Calculations with LDA, performed in CP2K 2026.2, provide the formation energy, density and mean nearest-neighbour distance of the 7 crystals of space group P4mm that contain sulfur shown below. No calculation is involved in the mean atomic mass, which is obtained from the formula of each crystal.

```
crystal      formation energy (eV/atom)  mean atomic mass (u)  density (g/cm³)  mean nearest-neighbour distance (Å)
Na2Mn2CS                         -0.219                    33              3.2                               2.3007
CuSnS2                           -0.252                    62              5.3                               2.4043
CdCu3S4                          -0.112                    54              4.9                               2.3132
Cd8Te2Se3S3                      -0.418                    93              6.9                               2.6825
Zn3CdS4                          -0.270                    55              4.5                               2.4091
Cd4TeSeS2                        -0.431                    90              6.7                               2.6614
Na2Mg2CS                         -0.119                    23              2.2                               2.3967
```

As a rule, though with some exceptions, the mean nearest-neighbour distance is larger for crystals whose mean atomic mass is higher. Compared with Na2Mg2CS, Na2Mn2CS has a higher mean atomic mass (33 u versus 23 u) but a smaller mean nearest-neighbour distance (2.3007 Å versus 2.3967 Å), contrary to the general pattern.